This table holds calculated densities of states near the Fermi level for 7 crystals that contain tin. The calculations used LDA and were run in SIESTA. The geometries used here come from a prior PBE relaxation. Unlike the other columns, the mean atomic mass follows directly from the formula.

```
crystal      structure  DOS within 0.2 eV of the Fermi level (states/eV per atom)  mean atomic mass (u)
Ni3Cu2Sn2         C2/m                                                      0.611                  77.2
Sn7C             P-43m                                                      0.360                 105.4
Ag3Au2PdSn2         Pm                                                      0.303                 132.7
CuAg2Sn             Pm                                                      0.291                  99.5
LiSn              P2/m                                                      0.287                  62.8
SnC6            P6/mmm                                                      0.251                  27.3
Si4Sn             C2/m                                                      0.199                  46.2
```

Where the density of states near the Fermi level is higher, the mean atomic mass is mostly higher too. The tendency does not hold for Ni3Cu2Sn2 and Ag3Au2PdSn2. Here Ni3Cu2Sn2 has the higher density of states near the Fermi level, 0.611 states/eV per atom against 0.303 states/eV per atom, but a lower mean atomic mass, 77.2 u against 132.7 u.